The table below lists the maximum shift of a host atom and density of states near the Fermi level of 7 germanium vacancies. All values were calculated with PBEsol in the unnamed plane-wave code.

```
crystal    crystal structure                                      defect  max. shift of a host atom (Å)  DOS within 0.4 eV of the Fermi level (states/eV per atom)
Ti8Si5Ge3               P2/m  Ge vacancy (site 1 of 2), cell of 31 atoms                            0.1                                                        0.6
Ge9Sn                    R3m  Ge vacancy (site 6 of 9), cell of 29 atoms                            0.5                                                        0.2
Ti6SiGe2               P-62m                Ge vacancy, cell of 53 atoms                            0.3                                                        0.8
TiVSi2Ge2               F222                Ge vacancy, cell of 35 atoms                            0.3                                                        0.4
Cu3Ge               P6_3/mmc                Ge vacancy, cell of 23 atoms                            0.1                                                        0.3
TiGe2                   Fddd                Ge vacancy, cell of 35 atoms                            0.2                                                        0.5
HfZn2Ge               P4/mmm                Ge vacancy, cell of 31 atoms                            0.1                                                        0.3
```

There is no clear connection here between the maximum shift of a host atom and the density of states near the Fermi level. The 4 crystals that contain titanium have a mean density of states near the Fermi level of 0.6 states/eV per atom, against 0.3 states/eV per atom for the rest.